**Formation energy, minimum direct gap and mean nearest-neighbour distance of crystals of two elements**

For 6 crystals of two elements, the formation energy, minimum direct gap and mean nearest-neighbour distance were obtained from r2SCAN calculations carried out with VASP, and the results are collected in the following table.

```
crystal            formation energy (eV/atom)  minimum direct gap (eV)  mean nearest-neighbour distance (Å)
Au3N (ReO3 type)                         0.81                    1.454                                 2.14
SiSn2 (Imm2)                             0.12                    0.265                                 2.64
P2Se5 (Fdd2)                             0.06                    0.919                                 2.15
InP (R-3m)                              -0.25                    0.947                                 2.39
Si5Ge (P2/m)                             0.01                    0.890                                 2.36
CsSb (P2_12_12_1)                       -0.61                    0.791                                 3.35
```

The formation energy is highest for Au3N, with 0.81 eV/atom, and lowest for CsSb, with -0.61 eV/atom. As a rule, those crystals whose formation energy is higher have a mean nearest-neighbour distance that is smaller. Not every crystal fits. SiSn2 has a higher formation energy than Si5Ge (0.12 eV/atom against 0.01 eV/atom), but a larger mean nearest-neighbour distance (2.64 Å against 2.36 Å).